## Calculated density of states near the Fermi level, outward shift of the neighbours and defect formation energy of point defects in crystals that contain germanium

This table collects calculated density of states near the Fermi level, outward shift of the neighbours and defect formation energy for 10 point defects in crystals that contain germanium. All values come from LDA calculations carried out in the unnamed plane-wave code.

| crystal | crystal structure | defect | DOS within 0.4 eV of the Fermi level (states/eV per atom) | mean outward shift of neighbours (Å) | defect formation energy (eV) |
|---|---|---|---|---|---|
| Si3GeSnC3 | P3m1 | Ge-on-Si antisite (site 3 of 3), cell of 32 atoms | 0.131 | 0.068 | 0.9 |
| GeSn3 | P2/m | Ge-on-Sn antisite (next to 2 Ge and 2 Sn), cell of 32 atoms | 0.138 | -0.127 | 0.1 |
| Si3Ge3Sn2C2 | R3m | Sn-on-Ge antisite (next to 3 Si), cell of 30 atoms | 0.179 | 0.151 | 0.8 |
| Si4GeSn3 | P-43m | Ge vacancy, cell of 31 atoms | 0.223 | -0.650 | 2.0 |
| Si4Ge3C | P-43m | Si vacancy, cell of 31 atoms | 0.245 | 0.408 | 1.5 |
| PdPtSiGe | Pm | Ge vacancy (next to 2 Pd, 4 Pt and 2 Si), cell of 31 atoms | 0.257 | -0.033 | 1.2 |
| Pt2SiGe | Pmc2_1 | Si-on-Pt antisite (next to 2 Ge, 4 Pt and 4 Si), cell of 32 atoms | 0.291 | 0.024 | 2.7 |
| TiGe2 | Fddd | Ti vacancy, cell of 35 atoms | 0.440 | -0.042 | 3.4 |
| Ti4Co7Ge6 | Im-3m | Co-on-Ti antisite, cell of 34 atoms | 0.697 | -0.057 | 2.4 |
| Sc4Co7Ge6 | Im-3m | Ge vacancy, cell of 33 atoms | 0.732 | 0.021 | 3.6 |

Crystals with a higher defect formation energy tend to have a higher density of states near the Fermi level as well, although the relation is not strict. Compared with the Ge vacancy in PdPtSiGe, the Ge vacancy in Si4GeSn3 has the higher defect formation energy (2.0 eV against 1.2 eV) and yet the lower density of states near the Fermi level (0.223 states/eV per atom against 0.257 states/eV per atom). Of the crystals listed, the Ge vacancy in Sc4Co7Ge6 has the highest defect formation energy, at 3.6 eV, and the Ge-on-Sn antisite in GeSn3 the lowest, at 0.1 eV.

The defects considered carry no charge, and their energies assume atoms are exchanged with the pure elements.